# Table of lattice parameter a and maximum zone-centre phonon frequency without LO shift for crystals of space group P-4m2 that contain bismuth

The values of lattice parameter a and maximum zone-centre phonon frequency without LO shift in this table are calculated, not measured. They come from MACE-MPA-0 runs in MACE for 6 crystals of space group P-4m2 that contain bismuth. Unlike the other columns, the mean atomic mass follows directly from the formula.

```
crystal     a (Å)  mean atomic mass (u)  max. phonon at Γ, no LO shift (cm⁻¹)
Ba3Ca2Bi3    4.95                   140                                   142
AlGaBi2      4.54                   129                                   253
Zr2InBiTe2   4.15                   127                                   184
Zr2GaBiTe2   4.02                   119                                   174
Zr2FeBiTe2   3.93                   117                                   162
Zr2AlBiTe2   4.01                   112                                   233
```

The lattice parameter a ranges from 3.93 Å for Zr2FeBiTe2 to 4.95 Å for Ba3Ca2Bi3. Crystals with a higher mean atomic mass mostly have a larger lattice parameter a as well. The tendency has exceptions.

Zr2FeBiTe2 has a higher mean atomic mass than Zr2AlBiTe2, at 117 u against 112 u. Yet its lattice parameter a is smaller, at 3.93 Å against 4.01 Å. Zr2AlBiTe2 4.01 Å, Zr2GaBiTe2 4.02 Å, Zr2InBiTe2 4.15 Å: one element is replaced by the one below it in the same group. The lattice parameter a goes up every time.